Films that contain lithium: mean nearest-neighbour distance and surface energy

Calculations with SevenNet-l3i5 in SevenNet gave the mean nearest-neighbour distance and surface energy of 13 films that contain lithium, which are listed here.

| crystal | crystal structure | film | mean nearest-neighbour distance (Å) | surface energy (J/m²) |
|---|---|---|---|---|
| LiC6(10-10) | P6/mmm | 11.2 Å | 1.5194 | 2.804 |
| LiIr(11-20) | WC type | 4.0 Å | 2.5072 | 2.181 |
| LiNbO2(11-20) | P6_3/mmc | 4.3 Å | 2.0165 | 1.638 |
| Na2LiRh3O6(010) | C2/m | 14.1 Å | 2.1044 | 1.329 |
| LiInO2(110) | I4_1/amd | 6.1 Å | 1.9662 | 1.253 |
| LiCoO2(11-20) | R-3m | 4.2 Å | 1.8606 | 1.185 |
| LiLa2TaO6(010) | P2_1/c | 11.5 Å | 2.0541 | 0.920 |
| LiTiO2(001) | I4_1/amd | 8.4 Å | 2.0209 | 0.838 |
| Li2LuIn(110) | Heusler | 7.2 Å | 2.8514 | 0.680 |
| Li3In(110) | Fm-3m | 9.4 Å | 2.8230 | 0.482 |
| LiCl(110) | rock salt | 5.4 Å | 2.4901 | 0.363 |
| Na2LiN3O6(010) | Imm2 | 10.3 Å | 1.5246 | 0.186 |
| LiNO2(110) | Imm2 | 13.9 Å | 1.4829 | 0.065 |

At 2.8514 Å, the mean nearest-neighbour distance of Li2LuIn(110) is the largest in the set. That of LiNO2(110), 1.4829 Å, is the smallest. The mean nearest-neighbour distance varies without clear dependence on the surface energy in this table.